Each row of the table is one of 15 crystals of four elements. The columns hold volume per atom, elastic constant C11, formation energy and density. These were obtained from calculations with PET-OMAD-S in UPET 0.3.1.

| crystal | structure | volume per atom (Å³) | C11 (GPa) | formation energy (eV/atom) | density (g/cm³) |
|---|---|---|---|---|---|
| TiTaCuRu | F-43m | 14.70 | 178 | −0.173 | 11.11 |
| Hf2TiNbN4 | R3m | 10.64 | 441 | −1.742 | 10.81 |
| Hf2TiNb2N5 | I4mm | 10.69 | 485 | −1.645 | 10.26 |
| Zr3Ta2MoC6 | P3m1 | 11.59 | 468 | −0.735 | 9.59 |
| Pb4Te2SeS | R3m | 31.12 | 43 | −0.272 | 7.97 |
| SrHfSb2Te2 | P4mm | 27.49 | 90 | −0.784 | 7.70 |
| InTlSeS | P4/mmm | 24.02 | 72 | −0.343 | 7.43 |
| Zn2Hg2Te3Se | R3m | 29.83 | 71 | −0.272 | 6.91 |
| GaInSb2N4 | R3m | 15.32 | 128 | 0.403 | 6.56 |
| Be2HgTe2Se | I-4m2 | 23.86 | 95 | −0.331 | 6.41 |
| Ge4SnTe2Se3 | R3m | 24.48 | 88 | −0.214 | 6.11 |
| Zn6Te4SeS | P-4m2 | 25.47 | 99 | −0.485 | 5.51 |
| Mg2CdBiCl3 | P4/mmm | 25.17 | 79 | −0.937 | 4.49 |
| Al6SbAs4P | R3 | 23.35 | 117 | −0.385 | 3.64 |
| Mg3CdSe2S2 | P3m1 | 24.80 | 71 | −1.137 | 3.41 |

As a rule, the elastic constant C11 is lower in crystals whose volume per atom is larger. Zn6Te4SeS and InTlSeS are an example of an exception. Although the volume per atom of Zn6Te4SeS is larger, at 25.47 Å³ against 24.02 Å³, its elastic constant C11 is higher, at 99 GPa against 72 GPa. A further exception concerns SrHfSb2Te2 and Mg3CdSe2S2. Of the two, SrHfSb2Te2 has the larger volume per atom: 27.49 Å³ compared with 24.80 Å³. Yet the elastic constant C11 of SrHfSb2Te2 is higher than that of Mg3CdSe2S2: 90 GPa compared with 71 GPa. The elastic constant C11 ranges from 43 GPa for Pb4Te2SeS to 485 GPa for Hf2TiNb2N5. Consider the 3 crystals that contain titanium. Their elastic constant C11 averages 368 GPa. The remaining crystals average 118 GPa.